## Calculated density and volume per atom of crystals that contain germanium

For 15 crystals that contain germanium, the density and volume per atom were calculated with MACE-MPA-0+D3(BJ) using MACE. The results are given below. The mean atomic mass is derived from the formula of each crystal and is not a calculated quantity.

\begin{tabular}{lrrrr}
\hline
crystal & structure & mean atomic mass (u) & density (g/cm³) & volume per atom (Å³) \\
\hline
ZrSiGe2O8 & Pm & 32.7 & 5.459 & 9.95 \\
GeS2 & P3\_221 & 45.6 & 3.375 & 22.43 \\
ZrTiGe2O8 & P2 & 34.4 & 4.819 & 11.84 \\
GeO2 & P6\_322 & 34.9 & 3.243 & 17.86 \\
GeO2 & P6\_422 & 34.9 & 3.506 & 16.52 \\
Si3GeO8 & P321 & 23.7 & 2.429 & 16.23 \\
Cu2GeSe3 & Cc & 72.8 & 5.700 & 21.20 \\
GeO2 & P6\_222 & 34.9 & 3.505 & 16.52 \\
Hf2GeSnO8 & I-4m2 & 56.4 & 7.479 & 12.51 \\
Zn5Ge3O8 & Pm & 42.0 & 5.087 & 13.73 \\
Zr2SiGeO8 & I-4 & 34.3 & 5.468 & 10.41 \\
GeO2 & P3\_121 & 34.9 & 4.205 & 13.77 \\
GeO2 & P4\_12\_12 & 34.9 & 3.885 & 14.91 \\
CdGeI4 & Pm & 115.4 & 5.415 & 35.40 \\
GePbAs2 & Cm & 107.4 & 7.011 & 25.44 \\
\hline
\end{tabular}

The mean atomic mass and the volume per atom generally rise together across the table. The tendency does not hold for Hf2GeSnO8 and GeO2 (P6_322). Although Hf2GeSnO8 has the higher mean atomic mass, 56.4 u compared with 34.9 u, its volume per atom of 12.51 Å³ is smaller than the 17.86 Å³ of GeO2 (P6_322). The volume per atom ranges from 9.95 Å³ for ZrSiGe2O8 to 35.40 Å³ for CdGeI4. Averaged over the 11 crystals that contain oxygen, the volume per atom is 14.02 Å³, against 26.12 Å³ for the rest.